# Density and lattice parameter c of crystals of space group P3m1 that contain hydrogen

This file holds density and lattice parameter c for 6 crystals of space group P3m1 that contain hydrogen. The values come from LDA calculations run in GPAW 26.7.0. Mean atomic mass comes from the chemical formula, not from the calculations.

\begin{tabular}{lrrr}
\hline
crystal & density (g/cm³) & c (Å) & mean atomic mass (u) \\
\hline
BaGaGeH & 5.822 & 5.0373 & 70.17 \\
SrGaGeH & 5.314 & 4.7924 & 57.75 \\
CaGaGeH & 4.628 & 4.5822 & 45.86 \\
SrAlSiH & 3.339 & 4.7309 & 35.92 \\
CaAlSiH & 2.464 & 4.4645 & 24.04 \\
GaH2N & 3.564 & 4.5152 & 21.44 \\
\hline
\end{tabular}

The largest lattice parameter c belongs to BaGaGeH (5.0373 Å). The smallest lattice parameter c belongs to CaAlSiH (4.4645 Å). The table shows a trend. Where the lattice parameter c is larger, the mean atomic mass is mostly higher. The trend does not hold for SrAlSiH and CaGaGeH. Lattice parameter c: 4.7309 Å for SrAlSiH, 4.5822 Å for CaGaGeH. Mean atomic mass: 35.92 u for SrAlSiH, 45.86 u for CaGaGeH. So SrAlSiH has the larger lattice parameter c, but its mean atomic mass is lower. Of the crystals listed, 3 contain germanium. On average their lattice parameter c is 4.8040 Å. The other crystals average 4.5702 Å.